For 9 crystals that contain germanium, the table gives the minimum direct gaps as calculated with PBE in SIESTA 5.4.2. Only the formula is needed for the mean atomic mass, so it does not depend on the calculations.

```
crystal     structure  minimum direct gap (eV)  mean atomic mass (u)
NaGe2N3        Cmc2_1                    2.492                 35.05
GeSiO3           Amm2                    2.919                 29.74
GeSe2O6        P2_1/c                    3.269                 36.29
Si2Ge           P-3m1                    1.099                 42.93
SiGeO4          P-3m1                    3.421                 27.45
Si4Ge3Sn           Cm                    0.181                 56.12
SiGe               Cm                    0.690                 50.36
Ti2Pt2SiGe        R3m                    1.199                 97.77
Zr3GeO8          Cmmm                    2.030                 39.52
```

On the whole, the minimum direct gap is smaller where the mean atomic mass is higher. Compare Ti2Pt2SiGe with SiGe. The mean atomic mass of Ti2Pt2SiGe is higher (97.77 u against 50.36 u), while its minimum direct gap is larger (1.199 eV against 0.690 eV). Of all the crystals listed, SiGeO4 has the largest minimum direct gap (3.421 eV) and Si4Ge3Sn the smallest (0.181 eV). Splitting the table, the 4 crystals that contain oxygen give a mean minimum direct gap of 2.910 eV and the remaining ones 1.132 eV.